# Computed mean nearest-neighbour distance, electron affinity and surface energy for films with (11-20) faces that contain carbon

In a series of GPAW calculations with PBEsol, the mean nearest-neighbour distance, electron affinity and surface energy were determined for 10 films with (11-20) faces that contain carbon, and the table summarizes the outcome.

| crystal | crystal structure | film | mean nearest-neighbour distance (Å) | electron affinity (eV) | surface energy (J/m²) |
|---|---|---|---|---|---|
| HfSiC2(11-20) | R3m | 6.6 Å | 1.9191 | 3.05 | 1.70 |
| ZnSiCS(11-20) | R3m | 9.9 Å | 1.9762 | 4.01 | 0.91 |
| Si2GeC(11-20) | P6_3mc | 8.6 Å | 2.0084 | 4.34 | 0.38 |
| GePb3C2(11-20) | P3m1 | 7.8 Å | 2.2950 | 4.19 | 0.62 |
| MoSi3C4(11-20) | P3m1 | 4.6 Å | 1.8386 | 5.01 | 2.52 |
| K2PtC2(11-20) | P-3m1 | 10.2 Å | 2.0235 | 1.78 | 0.36 |
| Ge5C(11-20) | P3m1 | 7.5 Å | 2.2160 | 4.49 | 0.71 |
| NbGaC2(11-20) | P-3m1 | 3.5 Å | 1.9965 | 4.56 | 1.91 |
| Si7C(11-20) | P3m1 | 7.3 Å | 2.1476 | 4.54 | 0.88 |
| Al2CS(11-20) | R3m | 6.9 Å | 1.9982 | 3.82 | 1.31 |

Crystals with a larger mean nearest-neighbour distance tend to have a lower surface energy, although the trend is not strict. One pair that departs from this trend is GePb3C2(11-20) and K2PtC2(11-20). Although the mean nearest-neighbour distance of GePb3C2(11-20) is larger (2.2950 Å compared with 2.0235 Å), its surface energy of 0.62 J/m² is higher than the 0.36 J/m² found for K2PtC2(11-20). If only the 3 crystals that contain germanium are considered, the average surface energy is 0.57 J/m², whereas the other crystals give an average of 1.37 J/m².